For this numerical experiment the minimum direct gap and effective hole mass of 11 crystals that contain gallium were calculated with PBE, using ABINIT, and the results are collected in the following table.

```
crystal    structure  minimum direct gap (eV)  hole mass (mₑ)
LuGaO3           R32                      2.9             2.0
YGaO3       P6_3/mmc                      2.8             1.2
Y5GaN6          P3m1                      0.9             0.3
Al3GaP4        P-43m                      1.7             0.3
Al5GaN6         P31m                      3.6             0.7
Sc2AlGaN4         Cm                      1.5             0.4
AlGa4P5         Imm2                      1.8             0.2
Ga2CoO4       spinel                      0.9             3.4
AlGa4P5           Cm                      1.8             0.2
ScGa2BP4          Pm                      0.9             0.7
AlGa5N6         P31m                      2.1             0.5
```

The 3 crystals that contain oxygen have a mean effective hole mass of 2.2 mₑ, while the remaining crystals average 0.4 mₑ. Across this table, the effective hole mass and the minimum direct gap show no clear relation to each other.